We ran PBE calculations in Quantum ESPRESSO on 13 crystals that contain sulfur and collected their density and band gap in the table below. Band gaps calculated with PBE are usually smaller than measured ones.

| crystal | density (g/cm³) | band gap (eV) |
|---|---|---|
| OsS2 (Pa-3) | 9.31 | 0.0 |
| SnPb2S4 (Ama2) | 5.67 | 1.7 |
| Zn4Te3S (P-43m) | 5.21 | 1.0 |
| Cd2SeS (R-3m) | 6.27 | 0.0 |
| PbSnS2 (R-3m) | 6.23 | 0.0 |
| PdPtS2 (Pmm2) | 7.92 | 0.0 |
| Ba3SnS4 (Pm-3m) | 4.36 | 1.1 |
| HfS2 (fluorite) | 6.66 | 0.0 |
| Cu2AuAsS4 (P-42m) | 5.41 | 0.0 |
| LuS (rock salt) | 8.94 | 0.0 |
| Sn2SN (P4/mmm) | 5.96 | 0.0 |
| Cs2MnS2 (Ibam) | 3.76 | 1.3 |
| PdS (P4_2/m) | 6.49 | 0.0 |

On the whole, the band gap goes down as the density goes up. Expect some exceptions. For SnPb2S4 and Zn4Te3S the rule breaks down. The density is 5.67 g/cm³ for SnPb2S4 and 5.21 g/cm³ for Zn4Te3S, while the band gap is 1.7 eV for SnPb2S4 and 1.0 eV for Zn4Te3S, so the band gap of SnPb2S4 is larger. The density ranges from 3.76 g/cm³ for Cs2MnS2 up to 9.31 g/cm³ for OsS2.